**Data on longitudinal speed of sound, Poisson's ratio and band gap for crystals that contain bismuth**

This table gives the longitudinal speed of sound, Poisson's ratio and band gap of 8 crystals that contain bismuth. Every value was computed with PBE using the unnamed plane-wave code.

| crystal | structure | longitudinal speed of sound (km/s) | Poisson's ratio | band gap (eV) |
|---|---|---|---|---|
| NbBiO4 | Pnna | 3.8 | 0.360 | 3.1 |
| YBi | rock salt | 3.5 | 0.263 | 0.0 |
| AlBiO3 | cubic perovskite | 6.3 | 0.246 | 1.5 |
| K6BiAs | P4/mmm | 2.7 | 0.285 | 0.3 |
| KSn2BiO6 | C2/m | 4.8 | 0.325 | 1.9 |
| BaMnBiP | I4/mmm | 3.5 | 0.237 | 0.0 |
| Ga4Bi3Sb | I4mm | 2.5 | 0.347 | 0.0 |
| Ga4BiSb3 | I4mm | 2.4 | 0.345 | 0.0 |

Mean band gap: 2.2 eV for the 3 crystals that contain oxygen, 0.1 eV for the others. Crystals with a larger band gap mostly have a higher longitudinal speed of sound as well, though not without exceptions. Consider NbBiO4 and AlBiO3. Although the band gap of NbBiO4 is larger (3.1 eV against 1.5 eV), its longitudinal speed of sound is lower: 3.8 km/s against 6.3 km/s.